### Computed minimum optical phonon frequency, band gap, lattice parameter c and elastic constant C33 for a set of crystals with the rutile structure

For 9 crystals with the rutile structure, the minimum optical phonon frequency, band gap, lattice parameter c and elastic constant C33 were calculated with PBEsol. The program used was the unnamed code. The table below shows the results.

<table>
<tr><th>crystal</th><th>min. optical phonon at Γ (cm⁻¹)</th><th>band gap (eV)</th><th>c (Å)</th><th>C33 (GPa)</th></tr>
<tr><td>RuO2</td><td>179.94</td><td>0.00</td><td>3.09</td><td>579.0</td></tr>
<tr><td>VO2</td><td>-244.08</td><td>0.00</td><td>2.80</td><td>435.1</td></tr>
<tr><td>IrO2</td><td>177.27</td><td>0.00</td><td>3.15</td><td>667.1</td></tr>
<tr><td>Ti2N</td><td>78.64</td><td>0.00</td><td>3.00</td><td>459.5</td></tr>
<tr><td>SnO2</td><td>103.53</td><td>0.92</td><td>3.21</td><td>403.9</td></tr>
<tr><td>GeO2</td><td>148.74</td><td>1.57</td><td>2.88</td><td>535.9</td></tr>
<tr><td>TiO2</td><td>65.77</td><td>1.87</td><td>2.94</td><td>500.1</td></tr>
<tr><td>HfO2</td><td>92.09</td><td>3.89</td><td>3.21</td><td>473.6</td></tr>
<tr><td>SiO2</td><td>215.89</td><td>5.35</td><td>2.68</td><td>714.5</td></tr>
</table>

The elastic constant C33 and the minimum optical phonon frequency tend to rise together: a higher elastic constant C33 usually goes with a higher minimum optical phonon frequency. TiO2 and SnO2 do not follow this tendency. TiO2 has the higher elastic constant C33 (500.1 GPa against 403.9 GPa), but its minimum optical phonon frequency is lower (65.77 cm⁻¹ against 103.53 cm⁻¹). Of all crystals in the table, SiO2 has the highest minimum optical phonon frequency and VO2 the lowest. Consider the series SiO2 215.89 cm⁻¹, GeO2 148.74 cm⁻¹, SnO2 103.53 cm⁻¹. One element is replaced by the next one down the same group, and each time the minimum optical phonon frequency decreases. A reminder on reading the phonon table: negative entries are not real negative frequencies but imaginary ones. Where they appear, the structure is not stable in this form.